Listed below are 8 crystals of three elements together with their mean nearest-neighbour distance, minimum optical phonon frequency and density, as calculated with SevenNet-l3i5+D3(BJ) in SevenNet. Unlike the other columns, the mean atomic mass is not calculated but read off from the formula.

<table>
<tr><th>crystal</th><th>mean nearest-neighbour distance (Å)</th><th>min. optical phonon at Γ (cm⁻¹)</th><th>mean atomic mass (u)</th><th>density (g/cm³)</th></tr>
<tr><td>Rb2PtGe2 (P-3m1)</td><td>2.7314</td><td>−60.85</td><td>102</td><td>4.210</td></tr>
<tr><td>KNbCl6 (F-43m)</td><td>2.5158</td><td>−27.49</td><td>43</td><td>2.398</td></tr>
<tr><td>GaInSe2 (P6_3mc)</td><td>2.5610</td><td>16.96</td><td>86</td><td>5.271</td></tr>
<tr><td>HgCdSe2 (P-4m2)</td><td>2.6608</td><td>23.38</td><td>118</td><td>6.696</td></tr>
<tr><td>CdSnAs2 (I-42d)</td><td>2.6362</td><td>38.62</td><td>95</td><td>5.585</td></tr>
<tr><td>MgSn5O6 (Cm)</td><td>2.1398</td><td>47.24</td><td>59</td><td>5.649</td></tr>
<tr><td>ZnCdO2 (R3m)</td><td>2.0377</td><td>60.30</td><td>52</td><td>6.082</td></tr>
<tr><td>KMgF3 (cubic perovskite)</td><td>2.1736</td><td>150.56</td><td>24</td><td>3.090</td></tr>
</table>

The minimum optical phonon frequency spans a range from −60.85 cm⁻¹ for Rb2PtGe2 to 150.56 cm⁻¹ for KMgF3. The mean nearest-neighbour distance and the minimum optical phonon frequency broadly run against each other: where the mean nearest-neighbour distance is larger, the minimum optical phonon frequency is usually lower. The tendency breaks down for HgCdSe2 and KNbCl6: HgCdSe2 has the larger mean nearest-neighbour distance of the two (2.6608 Å against 2.5158 Å), yet its minimum optical phonon frequency (23.38 cm⁻¹) is higher than that of KNbCl6 (−27.49 cm⁻¹). One point about the table is easily missed by newcomers: a negative frequency denotes an imaginary one, and an imaginary frequency means the structure cannot be stable in this form.